For 7 crystals of space group P3m1 that contain copper we calculated the elastic constant C33 and elastic constant C13 with PBE, using the unnamed code. The results are collected in the table below.

```json
[
  {"crystal": "ZnCuO2", "C33 (GPa)": 194.88, "C13 (GPa)": 93},
  {"crystal": "TiAlCu", "C33 (GPa)": 221.30, "C13 (GPa)": 70},
  {"crystal": "Al3CuPt", "C33 (GPa)": 292.03, "C13 (GPa)": 63},
  {"crystal": "CuAuSnBi", "C33 (GPa)": 119.39, "C13 (GPa)": 54},
  {"crystal": "ZnCuS2", "C33 (GPa)": 129.64, "C13 (GPa)": 48},
  {"crystal": "LiCuCl2", "C33 (GPa)": 53.46, "C13 (GPa)": 23},
  {"crystal": "NaCuCl2", "C33 (GPa)": 48.90, "C13 (GPa)": 20}
]
```

Crystals with a higher elastic constant C13 generally have a higher elastic constant C33 as well. The comparison of ZnCuO2 with Al3CuPt runs counter to this trend. Although ZnCuO2 has the higher elastic constant C13 of the two (93 GPa against 63 GPa), its elastic constant C33 is lower (194.88 GPa against 292.03 GPa). Values of the elastic constant C33 range from 48.90 GPa for NaCuCl2 to 292.03 GPa for Al3CuPt.